**Notes on maximum shift of a host atom, outward shift of the neighbours and defect formation energy of point defects in crystals that contain selenium**

For 11 point defects in crystals that contain selenium I calculated the maximum shift of a host atom, outward shift of the neighbours and defect formation energy with PET-OMat-S+D3(BJ), using UPET. The results are in the table.

<table>
<tr><th>crystal</th><th>crystal structure</th><th>defect</th><th>max. shift of a host atom (Å)</th><th>mean outward shift of neighbours (Å)</th><th>defect formation energy (eV)</th></tr>
<tr><td>Ga8Te3Se3S2</td><td>P3m1</td><td>Se vacancy (site 2 of 3), cell of 47 atoms</td><td>0.3</td><td>-0.33</td><td>3.0</td></tr>
<tr><td>Ga4SeS3</td><td>P3m1</td><td>Se vacancy, −2.4% biaxial strain in the (0001) plane, cell of 31 atoms</td><td>0.3</td><td>-0.27</td><td>2.0</td></tr>
<tr><td>Cd6Se5S</td><td>P3m1</td><td>Cd vacancy (site 5 of 6), cell of 35 atoms</td><td>0.2</td><td>-0.22</td><td>3.1</td></tr>
<tr><td>Ga4Se3S</td><td>P3m1</td><td>S vacancy, cell of 31 atoms</td><td>0.2</td><td>-0.19</td><td>3.2</td></tr>
<tr><td>Ga2CdSe4</td><td>I-4</td><td>Ga-on-Cd antisite, +3% biaxial strain in the (001) plane, cell of 35 atoms</td><td>0.2</td><td>-0.18</td><td>0.5</td></tr>
<tr><td>Sb4Te5Se</td><td>C2/m</td><td>Te vacancy (site 2 of 3), cell of 29 atoms</td><td>0.2</td><td>-0.12</td><td>1.4</td></tr>
<tr><td>Mo4TeSe4S3</td><td>Pm</td><td>Mo vacancy (next to 3 S, 2 Se and 1 Te), cell of 23 atoms</td><td>0.5</td><td>-0.03</td><td>4.9</td></tr>
<tr><td>Zn3Cd3Te5Se</td><td>P3m1</td><td>Cd-on-Te antisite (site 5 of 5), cell of 36 atoms</td><td>0.8</td><td>-0.02</td><td>2.4</td></tr>
<tr><td>Mo2TeSeS2</td><td>P3m1</td><td>Mo vacancy (next to 6 S), cell of 23 atoms</td><td>0.1</td><td>0.01</td><td>6.2</td></tr>
<tr><td>WMo3Se2S6</td><td>P3m1</td><td>S vacancy (site 5 of 6), cell of 35 atoms</td><td>0.1</td><td>0.02</td><td>3.4</td></tr>
<tr><td>In4Te2SeS</td><td>P3m1</td><td>Te-on-In antisite (site 1 of 4), cell of 32 atoms</td><td>0.3</td><td>0.17</td><td>1.9</td></tr>
</table>

In this set, knowing the defect formation energy of a crystal tells me little about its outward shift of the neighbours. The 4 crystals that contain gallium have a mean outward shift of the neighbours of -0.24 Å, the others one of -0.03 Å. Of all entries, the Te-on-In antisite in In4Te2SeS comes out with the largest outward shift of the neighbours (0.17 Å). The smallest outward shift of the neighbours is that of the Se vacancy in Ga8Te3Se3S2, at -0.33 Å.